### The mean nearest-neighbour distance, density and band gap of crystals that contain selenium

What follows is a table of 13 crystals that contain selenium, each given with its mean nearest-neighbour distance, density and band gap. None of these figures was measured: they come from calculations with r2SCAN, carried out in the unnamed code.

```
crystal       structure  mean nearest-neighbour distance (Å)  density (g/cm³)  band gap (eV)
La4SeS3           Pm-3m                                2.974             5.77            0.0
NaLuSe2            R-3m                                2.862             6.02            2.3
LiInSe2            R-3m                                2.776             5.36            1.3
LiSbSe2          P4/mmm                                2.762             5.21            0.0
Sc2Se3             Pnma                                2.751             5.11            0.5
BaPdSe3        P6_3/mmc                                2.717             6.08            0.0
Zn2PbSe2S         P-3m1                                2.705             6.95            0.0
In8Ge2Sb4SeS       Amm2                                2.691             5.39            0.0
ZrHf3Se8           P2/m                                2.637             6.86            0.3
GaAgSe2            P3m1                                2.578             6.36            0.4
W3MoSe12             P4                                2.347             5.52            0.7
Sc2SeO2          I4/mmm                                2.282             4.52            1.5
CsSeN              Amm2                                2.173             4.42            0.0
```

Knowing the band gap of one of these crystals says little about its density.